Calculated mean nearest-neighbour distance, surface energy and maximum atomic spin moment of films that contain ruthenium

Calculations with PBEsol in Quantum ESPRESSO 7.5 were carried out for 8 films that contain ruthenium. The table gives the resulting mean nearest-neighbour distance, surface energy and maximum atomic spin moment.

| crystal | crystal structure | film | mean nearest-neighbour distance (Å) | surface energy (J/m²) | max. spin moment of an atom (μB) |
|---|---|---|---|---|---|
| TiRuO4(100) | Cmmm | 6.5 Å | 1.8704 | 1.0 | 0.014 |
| CoRuSiGe(100) | P2_1 | 9.3 Å | 2.3574 | 1.9 | 0.002 |
| Co3Ru(0001) | P6_3/mmc | 6.0 Å | 2.4266 | 2.7 | 1.275 |
| AlCoNiRu(110) | F-43m | 6.1 Å | 2.4340 | 2.4 | 1.433 |
| NiCuRu(010) | Imm2 | 3.6 Å | 2.4498 | 2.4 | 0.631 |
| CoRu3(100) | Imm2 | 5.3 Å | 2.4579 | 3.5 | 1.634 |
| CrRu2Si(110) | Heusler | 4.1 Å | 2.4672 | 2.6 | 2.028 |
| Fe2RuPb(110) | Heusler | 8.7 Å | 2.5132 | 0.9 | 2.594 |

A larger mean nearest-neighbour distance generally goes together with a larger maximum atomic spin moment in this table. Comparing CoRuSiGe(100) with TiRuO4(100) gives a counterexample. The mean nearest-neighbour distance is larger for CoRuSiGe(100) (2.3574 Å against 1.8704 Å), while the maximum atomic spin moment is smaller (0.002 μB against 0.014 μB). Of the crystals in the table, Fe2RuPb(110) has the largest maximum atomic spin moment (2.594 μB) and CoRuSiGe(100) the smallest (0.002 μB). Although the mean nearest-neighbour distance is almost identical for NiCuRu(010) and CrRu2Si(110), at 2.4498 Å and 2.4672 Å, their maximum atomic spin moment differs markedly: 0.631 μB against 2.028 μB.